Calculated maximum atomic spin moment, lattice parameter c and volume per atom for crystals of space group P4_2/mcm

The table below gives the maximum atomic spin moment, lattice parameter c and volume per atom of 11 crystals of space group P4_2/mcm, as calculated with PBE+U in VASP.

```
crystal  max. spin moment of an atom (μB)  c (Å)  volume per atom (Å³)
VAuF6                                 0.0   9.40                  14.2
VHgF6                                 1.0   8.81                  13.3
LaMnF6                                3.8   8.44                  13.9
VFeF6                                 4.4   8.08                  11.1
LuNiF6                                2.4   8.26                  11.7
YCoF6                                 3.3   8.23                  12.3
TaFeF6                                3.8   8.48                  12.7
YNiF6                                 2.4   8.45                  12.2
NbCoF6                                2.8   8.54                  12.5
LuCoF6                                3.3   8.04                  11.7
TaMnF6                                4.7   8.49                  13.1
```

A tendency can be seen for the volume per atom to be larger where the lattice parameter c is larger. This does not hold for NbCoF6 and LaMnF6. The lattice parameter c of NbCoF6 is larger (8.54 Å against 8.44 Å), but its volume per atom is smaller, at 12.5 Å³ against 13.9 Å³. The lattice parameter c is largest for VAuF6 (9.40 Å) and smallest for LuCoF6 (8.04 Å).